**A table of maximum zone-centre phonon frequency without LO shift and formation energy for crystals that contain zinc**

The table below lists the maximum zone-centre phonon frequency without LO shift and formation energy of 15 crystals that contain zinc. All values were calculated with PET-OMAD-S in UPET 0.3.1.

\begin{tabular}{lrrr}
\hline
crystal & structure & max. phonon at Γ, no LO shift (cm⁻¹) & formation energy (eV/atom) \\
\hline
Zn4GaAuOs2 & R-3m & 207.1 & 0.2615 \\
Zn3Pt3Sb2 & Pmm2 & 201.8 & -0.1744 \\
ZnInSbTe & R3m & 188.3 & -0.2042 \\
Zn2Hg2As2BrCl & P3m1 & 253.9 & -0.2722 \\
ZnGa2Pt & P-3m1 & 250.0 & -0.3229 \\
ZnHgSe2 & R3m & 208.1 & -0.4093 \\
K4ZnSbAs & R3m & 309.9 & -0.4141 \\
Zn3Hg3Se5S & P3m1 & 308.2 & -0.4155 \\
Zn2Cd2TeSe3 & Pm & 207.3 & -0.5415 \\
Zn5Hg3S8 & Pm & 329.6 & -0.5651 \\
ScZnAlPd & F-43m & 266.4 & -0.6869 \\
MgZn2TeSe2 & P3m1 & 278.3 & -0.7331 \\
Zn5SeS4 & Cm & 329.4 & -0.7938 \\
TiZnN2 & P3m1 & 700.5 & -0.9581 \\
Lu2ZnS4 & spinel & 349.4 & -1.5543 \\
\hline
\end{tabular}

There is a tendency in the table: where the maximum zone-centre phonon frequency without LO shift is higher, the formation energy is usually lower. It is a tendency, not a strict law, so some crystals may not follow it. Zn2Hg2As2BrCl does not follow this pattern. Its maximum zone-centre phonon frequency without LO shift of 253.9 cm⁻¹ is higher than the 207.3 cm⁻¹ of Zn2Cd2TeSe3, yet its formation energy, −0.2722 eV/atom, is higher than that of Zn2Cd2TeSe3 (−0.5415 eV/atom). On average, the formation energy is −0.8322 eV/atom for the 4 crystals that contain sulfur and −0.4050 eV/atom for all the others. Zn4GaAuOs2 and Zn2Cd2TeSe3 have nearly the same maximum zone-centre phonon frequency without LO shift, 207.1 cm⁻¹ and 207.3 cm⁻¹, but their formation energy differs clearly: 0.2615 eV/atom against −0.5415 eV/atom.